## Volume per atom, band gap and density across crystals that contain sulfur

The table below lists the volume per atom, band gap and density of 12 crystals that contain sulfur, calculated with PW91 in Quantum ESPRESSO. Band gaps calculated with PW91 are usually smaller than the measured ones.

```
crystal            volume per atom (Å³)  band gap (eV)  density (g/cm³)
TaInS2 (P-6m2)                   21.536           0.00             6.94
Mg2SeS (P3m1)                    24.883           2.75             2.66
IrS2 (Pa-3)                      15.844           0.00             8.96
ScTaS2 (P-6m2)                   20.072           0.00             6.00
Hg2SeS (P3m1)                    28.801           0.00             7.38
YS (rock salt)                   21.145           0.00             4.75
PtS2 (Pa-3)                      17.141           0.00             8.37
CsLuS2 (P6_3/mmc)                27.823           2.24             5.55
Cd2Hg2SeS3 (P3m1)                27.400           0.00             6.07
ZnS (zinc blende)                20.175           1.97             4.01
Zn3SeS2 (P3m1)                   21.139           1.41             4.44
NbS (NiAs type)                  16.047           0.00             6.47
```

The density ranges from 2.66 g/cm³ for Mg2SeS up to 8.96 g/cm³ for IrS2. On the whole, crystals with a higher density tend to have a smaller band gap, although the trend is not without exceptions. CsLuS2 is one case that doesn't fit. Its density of 5.55 g/cm³ is higher than the 4.44 g/cm³ of Zn3SeS2. Its band gap of 2.24 eV is larger than the 1.41 eV of Zn3SeS2.